## Density of states near the Fermi level and volume per atom of crystals of three elements

Here we look at 11 crystals of three elements. The table shows their density of states near the Fermi level and volume per atom. We calculated these values with PBEsol, using CP2K 2026.2. The mean atomic mass is not a calculated result. It follows directly from the chemical formula.

| crystal | structure | DOS within 0.2 eV of the Fermi level (states/eV per atom) | mean atomic mass (u) | volume per atom (Å³) |
|---|---|---|---|---|
| Ti3Co4Ag | R-3m | 0.8 | 61 | 12.6 |
| SrMn2P2 | P-3m1 | 0.6 | 52 | 17.7 |
| In2AsN | P-4m2 | 0.2 | 80 | 21.6 |
| Nb4ZnPt | C2/m | 0.8 | 105 | 16.7 |
| MgGeP2 | R-3m | 0.5 | 40 | 18.1 |
| LiAgSn2 | P-3m1 | 0.4 | 88 | 22.8 |
| ZrHfC2 | R-3m | 0.1 | 73 | 12.4 |
| Ir4Si3Ge | Pm | 0.5 | 116 | 14.5 |
| TiVSi2 | Cmmm | 0.6 | 39 | 13.5 |
| Nb3CN2 | Immm | 0.4 | 53 | 10.7 |
| Ca2AuC | Cmcm | 0.6 | 72 | 20.5 |

Sorting the crystals by volume per atom does not sort them by mean atomic mass. No clear link between the two appears here. Which crystal has the largest volume per atom? The answer is LiAgSn2, with 22.8 Å³. The smallest volume per atom is found for Nb3CN2, with 10.7 Å³.